Calculated maximum zone-centre phonon frequency without LO shift and volume per atom for crystals that contain chlorine

I calculated the maximum zone-centre phonon frequency without LO shift and volume per atom of 7 crystals that contain chlorine with PBEsol, using Quantum ESPRESSO, and the values are collected in the table below.

```json
[
  {"crystal": "Cs2BrCl", "structure": "Heusler", "max. phonon at Γ, no LO shift (cm⁻¹)": 95.0, "volume per atom (Å³)": 35.90},
  {"crystal": "CsCl", "structure": "P6_3/mmc", "max. phonon at Γ, no LO shift (cm⁻¹)": 108.5, "volume per atom (Å³)": 50.33},
  {"crystal": "CsPbCl3", "structure": "R3m", "max. phonon at Γ, no LO shift (cm⁻¹)": 138.0, "volume per atom (Å³)": 35.32},
  {"crystal": "BaCl2", "structure": "fluorite", "max. phonon at Γ, no LO shift (cm⁻¹)": 164.0, "volume per atom (Å³)": 31.63},
  {"crystal": "AgCl", "structure": "wurtzite", "max. phonon at Γ, no LO shift (cm⁻¹)": 210.1, "volume per atom (Å³)": 25.52},
  {"crystal": "Cu3BrCl2", "structure": "I4/mmm", "max. phonon at Γ, no LO shift (cm⁻¹)": 210.8, "volume per atom (Å³)": 16.48},
  {"crystal": "YCl3", "structure": "P6_3/m", "max. phonon at Γ, no LO shift (cm⁻¹)": 268.0, "volume per atom (Å³)": 23.03}
]
```

YCl3 comes out on top in maximum zone-centre phonon frequency without LO shift at 268.0 cm⁻¹, while Cs2BrCl sits at the bottom with 95.0 cm⁻¹. I see a general trend: a higher maximum zone-centre phonon frequency without LO shift usually comes with a smaller volume per atom. One case that goes against this is CsCl and Cs2BrCl: CsCl has the higher maximum zone-centre phonon frequency without LO shift of the two (108.5 cm⁻¹ against 95.0 cm⁻¹), yet its volume per atom of 50.33 Å³ is larger than the 35.90 Å³ of Cs2BrCl. Split by whether they contain caesium, the crystals give mean maximum zone-centre phonon frequencies without LO shift of 113.8 cm⁻¹ (those 3) and 213.2 cm⁻¹ (the rest).